Bulk modulus, shear modulus and band gap of crystals that contain silver

Here we compare bulk modulus, shear modulus and band gap for 7 crystals that contain silver. The values come from calculations with PBEsol, run in ABINIT.

```
crystal           structure  bulk modulus (GPa)  shear modulus (GPa)  band gap (eV)
MgAgF3     cubic perovskite                87.7                38.99           1.89
LuAg              CsCl type                84.5                36.62           0.00
LiMgAgSn              F-43m                58.2                19.34           0.00
Ag2S                  Pn-3m                54.6                 0.58           1.63
Cs2YAgF6              Fm-3m                43.3                11.06           3.16
Cs2YAgCl6             Fm-3m                28.2                 7.35           3.69
Cs2YAgI6              Fm-3m                21.8                 8.35           2.44
```

In most cases, the shear modulus is higher when the bulk modulus is higher. This is a tendency, not a law. Take Ag2S and Cs2YAgI6. Ag2S has the higher bulk modulus, 54.6 GPa against 21.8 GPa. But its shear modulus is lower, 0.58 GPa against 8.35 GPa. A mean bulk modulus of 31.1 GPa holds for the 3 crystals that contain yttrium. The remaining crystals average 71.2 GPa. Of all the crystals here, MgAgF3 has the highest bulk modulus. Its value is 87.7 GPa. The lowest bulk modulus is that of Cs2YAgI6, 21.8 GPa.

Whether each crystal can be made is a separate question. Calculations like these leave it open. Some of the crystals exist only on paper.